For 12 crystals that contain magnesium, the volume per atom and elastic constant C13 below were calculated with MACE-MPA-0 in MACE 0.3.16. The mean atomic mass is not a calculated result but follows from the formula.

```
crystal      structure  mean atomic mass (u)  volume per atom (Å³)  C13 (GPa)
MgHgO2           P-4m2                 64.22                15.008      89.09
MgHfCu2S4        P-3m1                 57.27                20.965      62.29
MgZnHgO3          P3m1                 56.38                14.064      64.16
MgZnSi2O6           R3                 24.18                 9.181      71.85
LiMg6InO8       P4/mmm                 24.72                10.117      96.11
Mg2Pb3As3         P4mm                111.87                25.001      41.39
MgCuO2           P-6m2                 29.96                11.186     104.98
MgHg3S4           P3m1                 94.29                26.091      33.00
MgSnTeS         P4/mmm                 75.67                26.035      19.01
Mg3AlGaO6          R3m                 24.15                11.269      89.55
Mg6CdTe5Se2        R3m                 75.30                32.547      25.53
MgHg3S2O2         P3m1                 90.27                20.783      55.74
```

The elastic constant C13 tends to be lower where the volume per atom is larger. MgCuO2 runs against this: its volume per atom is larger than that of MgZnSi2O6 (11.186 Å³ against 9.181 Å³), but its elastic constant C13 is higher (104.98 GPa against 71.85 GPa). The elastic constant C13 averages 81.64 GPa over the 7 crystals that contain oxygen and 36.24 GPa over all others.